### Computed values of ionisation energy and band gap for films that contain scandium

This table holds calculated ionisation energy and band gap for 10 films that contain scandium. I ran the calculations in VASP 6.6.1 at the r2SCAN level.

```json
[
  {"crystal": "YScInN3(100)", "crystal structure": "C2/m", "film": "9.8 Å", "ionisation energy (eV)": 3.27, "band gap (eV)": 1.09},
  {"crystal": "Sc3AlN4(11-20)", "crystal structure": "R-3m", "film": "7.7 Å", "ionisation energy (eV)": 3.44, "band gap (eV)": 0.57},
  {"crystal": "YSc5N6(010)", "crystal structure": "Cmmm", "film": "20.4 Å", "ionisation energy (eV)": 3.96, "band gap (eV)": 0.35},
  {"crystal": "Sc4InN5(010)", "crystal structure": "Immm", "film": "9.0 Å", "ionisation energy (eV)": 4.00, "band gap (eV)": 1.13},
  {"crystal": "Sc3InN4(100)", "crystal structure": "I4/mmm", "film": "4.5 Å", "ionisation energy (eV)": 4.03, "band gap (eV)": 1.65},
  {"crystal": "Sc2AlIn3N6(010)", "crystal structure": "C2/m", "film": "9.6 Å", "ionisation energy (eV)": 4.04, "band gap (eV)": 0.63},
  {"crystal": "YSc2In3N6(100)", "crystal structure": "C2/m", "film": "20.9 Å", "ionisation energy (eV)": 4.42, "band gap (eV)": 1.77},
  {"crystal": "ScAlN2(11-20)", "crystal structure": "R3m", "film": "6.6 Å", "ionisation energy (eV)": 4.42, "band gap (eV)": 2.37},
  {"crystal": "Sc2O3(100)", "crystal structure": "C2/m", "film": "5.6 Å", "ionisation energy (eV)": 6.65, "band gap (eV)": 4.36},
  {"crystal": "ScNbO4(001)", "crystal structure": "P2/c", "film": "10.1 Å", "ionisation energy (eV)": 7.02, "band gap (eV)": 3.47}
]
```

Where the band gap is larger, the ionisation energy tends to be higher too. The tendency does not hold for YScInN3(100) and YSc5N6(010). The band gap of YScInN3(100) is larger (1.09 eV against 0.35 eV), but its ionisation energy (3.27 eV) is lower than that of YSc5N6(010) (3.96 eV).

The tendency likewise fails for Sc4InN5(010) and Sc2AlIn3N6(010). With 1.13 eV, Sc4InN5(010) has the larger band gap of the two (Sc2AlIn3N6(010): 0.63 eV), and still its ionisation energy of 4.00 eV is lower than the 4.04 eV of Sc2AlIn3N6(010). Averaged over the 5 crystals that contain indium, the ionisation energy is 3.95 eV. For the rest it is 5.10 eV. In this table the highest ionisation energy belongs to ScNbO4(001), with 7.02 eV, and the lowest ionisation energy to YScInN3(100), with 3.27 eV.